The table below lists the volume per atom, maximum atomic spin moment and degree of spin polarisation near the Fermi level of 11 crystals that contain cobalt, all calculated with AM05 in SIESTA 5.4.2.

```
crystal	structure	volume per atom (Å³)	max. spin moment of an atom (μB)	degree of spin polarisation (%)
CaCoNiBi2	I-4m2	22.0	0.772	39
SrCo2As2	I4/mmm	17.6	0.457	24
Co3Pb2S2	R-3m	16.3	0.263	30
CaCoNiAs2	I-4m2	16.1	0.625	33
CoMo	CsCl type	13.0	1.394	31
AlCoRh	P3m1	12.5	0.907	34
Fe4Co3Ni	P4/mmm	11.0	2.695	71
MnFe4Co3	P4/mmm	10.9	2.672	8
MnCo2Si	Heusler	10.7	2.958	88
CoNi	CsCl type	10.6	1.635	79
CoNiCu	C2	10.6	1.575	73
```

In most cases, the crystal with the larger maximum atomic spin moment has the smaller volume per atom. Fe4Co3Ni and CoNiCu go against this. The maximum atomic spin moment is larger for Fe4Co3Ni (2.695 μB) than for CoNiCu (1.575 μB), whereas the volume per atom of Fe4Co3Ni, 11.0 Å³, is larger than that of CoNiCu, 10.6 Å³.